The density, volume per atom and band gap below were calculated for 10 crystals of space group R3m with LDA, using GPAW 26.7.0.

| crystal | density (g/cm³) | volume per atom (Å³) | band gap (eV) |
|---|---|---|---|
| GaInSbAs | 5.729 | 27.6 | 0.00 |
| MgHgSe2 | 5.976 | 26.6 | 0.24 |
| VCu3Se3S | 5.407 | 19.6 | 0.80 |
| Hg2AsI | 7.844 | 31.9 | 0.00 |
| MgCdSe2 | 4.684 | 26.1 | 1.22 |
| NbAg3Te3S | 6.164 | 28.0 | 0.85 |
| MgZnSe2 | 4.409 | 23.3 | 1.59 |
| CdHgTeSe | 7.164 | 30.1 | 0.00 |
| MgZnTe2 | 4.872 | 29.4 | 1.33 |
| YInAg3Au | 10.664 | 18.8 | 0.00 |

As density rises, band gap mostly falls. Compare NbAg3Te3S with GaInSbAs. With 6.164 g/cm³, NbAg3Te3S has the higher density (against 5.729 g/cm³), yet its band gap of 0.85 eV is larger than the 0.00 eV of GaInSbAs.

Replacing one element by its heavier group neighbours lowers the band gap each time: MgZnSe2 1.59 eV, MgCdSe2 1.22 eV, MgHgSe2 0.24 eV. Mean band gap: 1.09 eV for the 4 crystals that contain magnesium, 0.28 eV for the rest.